# Computed mean nearest-neighbour distance and maximum atomic spin moment for films with (010) faces

The table lists mean nearest-neighbour distance and maximum atomic spin moment for 18 films with (010) faces. We compute all values with PBEsol in VASP 6.6.1.

```
crystal          crystal structure                     film  mean nearest-neighbour distance (Å)  max. spin moment of an atom (μB)
MnW(010)                      Cmmm                    6.4 Å                                 2.53                               1.7
Fe2Co2NiPt(010)               Amm2                    7.3 Å                                 2.45                               2.9
Li2FeCoO4(010)                C2/m                    5.6 Å                                 1.90                               3.6
Co2Ni3Si5(010)                   –   8 Å, Co at the surface                                 2.29                               0.3
Ni2Pd(010)                    Immm                    8.8 Å                                 2.47                               0.8
FeCo(010)                        –  12 Å, Fe at the surface                                 2.39                               2.8
Fe3Ni2(010)                   Fmmm                    5.6 Å                                 2.40                               2.8
NaCoO2(010)                   Pmmn                    8.6 Å                                 1.98                               1.4
CrFeAs2(010)                Pmc2_1                   18.1 Å                                 2.33                               2.1
TiTaAl3Co(010)                Amm2                    5.6 Å                                 2.55                               0.2
Ni3Pd(010)                  P2_1/m                    5.4 Å                                 2.42                               0.8
HfVO4(010)                    Cmmm                   13.2 Å                                 1.92                               1.1
Fe3Ni(010)                    Cmmm                    7.8 Å                                 2.40                               2.7
Fe2Co(010)                    Fmmm                    9.9 Å                                 2.39                               2.7
CoCu3Ag(010)                  Imm2                    7.2 Å                                 2.49                               1.8
TiVO4(010)                    Cmmm                    9.8 Å                                 1.88                               1.3
Fe3Co(010)                    Cmmm                    4.0 Å                                 2.36                               2.6
FeNiB2(010)                 Pmc2_1                    3.9 Å                                 1.86                               1.7
```

Li2FeCoO4(010) has the largest maximum atomic spin moment in the table, at 3.6 μB, and TiTaAl3Co(010) the smallest, at 0.2 μB. In this table the mean nearest-neighbour distance and the maximum atomic spin moment show no clear relation. For the 9 entries that contain iron, the mean maximum atomic spin moment comes to 2.7 μB. The other entries give 1.0 μB. A close match in mean nearest-neighbour distance (1.90 Å for Li2FeCoO4(010), 1.88 Å for TiVO4(010)) goes with a clear difference in maximum atomic spin moment (3.6 μB against 1.3 μB).